The formation energy and band gap on the k-point mesh of crystals that contain iron

The table lists the formation energy and band gap on the k-point mesh of 16 crystals that contain iron, calculated with PBE+U in VASP. Gaps under 0.1 eV are given as zero.

```
crystal      structure  formation energy (eV/atom)  gap on the k-point mesh (eV)
EuFe10Os2         Immm                        0.10                           0.0
Zn2Fe2Ir2O9      P-3c1                       −1.41                           0.0
Mn6FeSbO12          Cm                       −1.86                           0.0
FeCuGe2O6         C222                       −1.67                           0.5
CsFeCuF6          C2/c                       −2.53                           0.5
MnFe2NiO6          P-1                       −1.51                           0.5
Ca5Fe4NO13          Pm                       −2.25                           0.7
FeCo2O4           Imma                       −1.49                           1.1
Ba2YFe3O7         C2/m                       −2.50                           1.4
Ti3FeBi5O15         Cm                       −2.34                           1.6
K5FeCo2O6        I-42d                       −1.54                           1.9
LiFeSe2O8         C2/m                       −1.43                           2.0
NaFe3F10         I-42m                       −2.55                           3.1
Li6FeB4O10         P-1                       −2.58                           3.9
RbK2FeF5        P4/mbm                       −2.80                           4.0
RbHfFeF7          Cmcm                       −3.54                           4.4
```

- The formation energy of EuFe10Os2, 0.10 eV/atom, is the highest in the table, and that of RbHfFeF7, −3.54 eV/atom, is the lowest.
- As a tendency, crystals whose band gap on the k-point mesh is larger have a lower formation energy.
- An exception is LiFeSe2O8: its band gap on the k-point mesh is larger than that of CsFeCuF6 (2.0 eV against 0.5 eV), yet its formation energy is higher (−1.43 eV/atom against −2.53 eV/atom).
- Averaged over the 4 crystals that contain fluorine, the formation energy is −2.85 eV/atom, against −1.71 eV/atom for the rest.